Unnamed-code calculations at the r2SCAN level gave the shear modulus, elastic constant C11 and elastic constant C13 of 11 crystals of space group R32 shown in the table.

| crystal | shear modulus (GPa) | C11 (GPa) | C13 (GPa) |
|---|---|---|---|
| GaInTe3 | 8.50 | 72.35 | 32 |
| GaInSe3 | 19.91 | 109.30 | 43 |
| GaInS3 | 29.73 | 143.04 | 54 |
| Ti3Ta3Al2 | 52.71 | 215.92 | 120 |
| YInO3 | 63.71 | 272.11 | 113 |
| GaInO3 | 81.18 | 345.75 | 129 |
| Nb3W5 | 73.76 | 349.62 | 227 |
| W3P2C | 156.66 | 439.22 | 204 |
| AlGaO3 | 129.22 | 451.71 | 131 |
| W5Mo3 | 126.12 | 455.60 | 237 |
| TaV2N3 | 254.04 | 642.03 | 139 |

- The highest shear modulus in the table is that of TaV2N3, 254.04 GPa, and the lowest is that of GaInTe3, 8.50 GPa.
- For most crystals in the table, a higher shear modulus corresponds to a higher elastic constant C11.
- W3P2C has a higher shear modulus than W5Mo3 (156.66 GPa against 126.12 GPa), but its elastic constant C11 is lower (439.22 GPa against 455.60 GPa).